Mean nearest-neighbour distance and surface energy for films that contain cobalt

We calculated mean nearest-neighbour distance and surface energy for 11 films that contain cobalt. The method was MACE-MPA-0. The program was MACE. The results are listed below.

```
crystal          crystal structure    film  mean nearest-neighbour distance (Å)  surface energy (J/m²)
InFeCo2(110)               Heusler   4.2 Å                               2.4936                   1.35
VCoSi(100)                    Pnma   8.9 Å                               2.3214                   2.95
MnCoP(010)                    Pnma   6.8 Å                               2.2550                   1.90
CoCu5(001)                    P2/m   6.2 Å                               2.5224                   1.26
CoPdSi2(001)                  P2_1  14.0 Å                               2.3406                   1.28
ZrHfCo4Si4(010)               C2/m   7.5 Å                               2.3323                   2.37
CoCu4(100)                    C2/m  11.0 Å                               2.5065                   1.64
Co2Cu(001)                    P2/m  12.1 Å                               2.4369                   1.55
CoPtW2P2(100)               Pmn2_1   5.9 Å                               2.3248                   1.63
AlCoAgPt(110)                F-43m   8.6 Å                               2.5810                   1.15
Li2MnCoAs2(001)              P-4m2   6.2 Å                               2.5297                   0.32
```

The mean nearest-neighbour distances mostly run against the surface energies. A crystal with a higher surface energy usually has a smaller mean nearest-neighbour distance. Compare CoCu4(100) with CoPdSi2(001). The surface energy of CoCu4(100), 1.64 J/m², is higher than the 1.28 J/m² of CoPdSi2(001). The mean nearest-neighbour distance of CoCu4(100), 2.5065 Å, is larger than the 2.3406 Å of CoPdSi2(001). This goes against the tendency. The mean surface energy is 2.20 J/m² for the 3 crystals that contain silicon. For the remaining crystals it is 1.35 J/m². The surface energy ranges from 0.32 J/m² for Li2MnCoAs2(001) to 2.95 J/m² for VCoSi(100).